In this section we compare 11 tantalum-doped crystals that contain selenium. With rVV10 in the unnamed plane-wave code, we calculate their change in volume per atom and distance to the site's neighbours, which the table lists.

```
crystal     crystal structure                      defect  change in volume (%)  mean distance to neighbours (Å)
PtSe2               CdI2 type  Ta-doped, cell of 54 atoms                   1.3                             2.65
NbWTeSe3                 P3m1  Ta-doped, cell of 24 atoms                   0.8                             2.63
W4Te3Se5                   Cm  Ta-doped, cell of 24 atoms                   0.6                             2.62
Mo4Te4Se3S               P3m1  Ta-doped, cell of 48 atoms                   0.4                             2.80
CrMo3Se4S4               P3m1  Ta-doped, cell of 36 atoms                   0.3                             2.48
Mo4Te5Se3                  Pm  Ta-doped, cell of 24 atoms                   0.3                             2.84
NbMoTe2Se2              P-6m2  Ta-doped, cell of 24 atoms                   0.3                             2.64
TiSe2                    R-3m  Ta-doped, cell of 36 atoms                   0.2                             2.61
NbSe2                P6_3/mmc  Ta-doped, cell of 24 atoms                   0.0                             2.63
W3MoTe4Se4                 Pm  Ta-doped, cell of 24 atoms                  -0.5                             2.76
InSe                    P-6m2  Ta-doped, cell of 32 atoms                  -0.7                             2.59
```

In this table, the distance to the site's neighbours and the change in volume per atom show no clear relation. With a distance to the site's neighbours of 2.65 Å for Ta-doped PtSe2 and 2.64 Å for Ta-doped NbMoTe2Se2, the two crystals are almost equal in this respect, yet the change in volume per atom is 1.3 % for Ta-doped PtSe2 and 0.3 % for Ta-doped NbMoTe2Se2.